Crystals that contain carbon: Poisson's ratio and transverse speed of sound

In this experiment the Poisson's ratio and transverse speed of sound of 6 crystals that contain carbon were computed with PET-MAD-S 1.6, and UPET 0.3.1 was used for all runs. The table collects the results.

```
crystal           Poisson's ratio  transverse speed of sound (km/s)
Hf2Ti3C5 (R-3m)            0.1879                              4.62
Hf2TiC3 (P-3m1)            0.1842                              4.13
MgZn2C3N6 (C2/m)           0.3409                              3.33
HfNbSiC (R3m)              0.2902                              3.04
NbWCO (Pmma)               0.3424                              2.74
GePb3C2 (P3m1)             0.3006                              1.77
```

Crystals with a higher transverse speed of sound tend to have a lower Poisson's ratio. Compare Hf2Ti3C5 with Hf2TiC3: although Hf2Ti3C5 has the higher transverse speed of sound, 4.62 km/s as opposed to 4.13 km/s, its Poisson's ratio (0.1879) is higher than that of Hf2TiC3 (0.1842). Of all crystals in the table, NbWCO has the highest Poisson's ratio, at 0.3424, and Hf2TiC3 the lowest, at 0.1842.